### Crystals of space group I4/mcm: calculated density and volume per atom

The table lists the density and volume per atom of 11 crystals of space group I4/mcm, as calculated with PET-OMat-S in UPET. It should be kept in mind that the mean atomic mass is given by the formula alone.

| crystal | density (g/cm³) | volume per atom (Å³) | mean atomic mass (u) |
|---|---|---|---|
| ScGaO3 | 5.1 | 10.66 | 32.5 |
| MgMnO3 | 4.3 | 9.91 | 25.4 |
| SrMnO3 | 5.4 | 11.66 | 38.1 |
| Nb5Si3 | 7.0 | 16.30 | 68.6 |
| Ca5Ge3H | 3.2 | 24.37 | 46.6 |
| CaMnO3 | 4.4 | 10.83 | 28.6 |
| Zr5Si3 | 5.8 | 19.18 | 67.5 |
| Co2Pd | 9.0 | 13.73 | 74.8 |
| GaInS2 | 4.3 | 24.08 | 62.2 |
| Mo5SiB2 | 8.7 | 12.69 | 66.2 |
| Co2Ir | 12.6 | 13.58 | 103.4 |

The density ranges from 3.2 g/cm³ for Ca5Ge3H to 12.6 g/cm³ for Co2Ir. A tendency is seen for the mean atomic mass to rise with the density: a higher density mostly goes with a higher mean atomic mass. One exception is given by CaMnO3, whose density (4.4 g/cm³) is higher than that of Ca5Ge3H (3.2 g/cm³) while its mean atomic mass (28.6 u) is lower than that of Ca5Ge3H (46.6 u). The lower density of Ca5Ge3H compared with CaMnO3 is accounted for by its volume per atom of 24.37 Å³, against 10.83 Å³. As density is mean atomic mass over volume per atom, this difference in volume more than offsets the heavier atoms of Ca5Ge3H. The 4 crystals that contain oxygen have a mean density of 4.8 g/cm³. For the others, the mean is 7.2 g/cm³.